Calculated density of states near the Fermi level and formation energy for crystals that contain nitrogen

Below you will find 11 crystals that contain nitrogen with their density of states near the Fermi level and formation energy, all of them computed with LAK in VASP.

| crystal | DOS within 0.2 eV of the Fermi level (states/eV per atom) | formation energy (eV/atom) |
|---|---|---|
| HfTi4N5 (I4/m) | 0.450 | -1.809 |
| HfTiN2 (P4/mmm) | 0.409 | -1.797 |
| TiAl3N4 (P-43m) | 0.539 | -1.371 |
| Zr2Nb2CN3 (R-3m) | 0.347 | -1.246 |
| ZrTaCN (R3m) | 0.298 | -1.177 |
| TaNb2CN2 (P3m1) | 0.400 | -0.949 |
| Ti2CdN2 (P4mm) | 0.521 | -0.903 |
| HfMo2CN2 (P3m1) | 0.499 | -0.557 |
| TaW2CN2 (P3m1) | 0.334 | -0.407 |
| AlBSbN (P3m1) | 0.069 | -0.166 |
| W3MoN4 (P-6m2) | 0.503 | -0.102 |

The density of states near the Fermi level does not follow the formation energy in any obvious pattern here. For the 4 crystals that contain titanium, the average formation energy is -1.470 eV/atom. For all the others it is -0.658 eV/atom.